Maximum shift of a host atom, maximum gap near the Fermi level and outward shift of the neighbours of point defects in crystals that contain cadmium

We calculate the maximum shift of a host atom, maximum gap near the Fermi level and outward shift of the neighbours of 9 point defects in crystals that contain cadmium with PBE, using VASP 6.6.1, and collect the results in the table below.

```
crystal     crystal structure                                               defect  max. shift of a host atom (Å)  max. gap near the Fermi level (eV)  mean outward shift of neighbours (Å)
CdTe                 wurtzite                  Te-on-Cd antisite, cell of 36 atoms                          0.280                                 0.4                                 0.190
MgCdS2                   P3m1                         Mg vacancy, cell of 35 atoms                          0.149                                 1.9                                 0.085
ZnCd3SeS3                P3m1     Se-on-S antisite (site 2 of 3), cell of 32 atoms                          0.109                                 1.1                                 0.078
MgZnCdO3                 P3m1                  Zn-on-Mg antisite, cell of 24 atoms                          0.027                                 0.5                                 0.025
ZnCdSeS                  P3m1          Se vacancy (next to 4 Zn), cell of 35 atoms                          0.908                                 0.9                                −0.043
ZnCdTe2                  P3m1                         Zn vacancy, cell of 35 atoms                          0.315                                 0.8                                −0.093
Mg2Zn3CdO6               P3m1            O vacancy (site 4 of 6), cell of 35 atoms                          0.311                                 0.7                                −0.188
Mg2Cd3Te5                 R3m           Te vacancy (site 3 of 5), cell of 29 atoms                          0.551                                 0.8                                −0.246
Zn2Cd2TeS3               Pmm2  Cd vacancy (next to 2 S and 2 Te), cell of 31 atoms                          0.595                                 0.4                                −0.303
```

In most cases, a larger maximum shift of a host atom goes together with a smaller outward shift of the neighbours. The tendency does not hold for the Te-on-Cd antisite in CdTe and the Zn-on-Mg antisite in MgZnCdO3. With 0.280 Å against 0.027 Å, the Te-on-Cd antisite in CdTe has the larger maximum shift of a host atom, yet its outward shift of the neighbours (0.190 Å) is larger than that of the Zn-on-Mg antisite in MgZnCdO3 (0.025 Å). For outward shift of the neighbours, the values run between −0.303 Å for the Cd vacancy in Zn2Cd2TeS3 and 0.190 Å for the Te-on-Cd antisite in CdTe.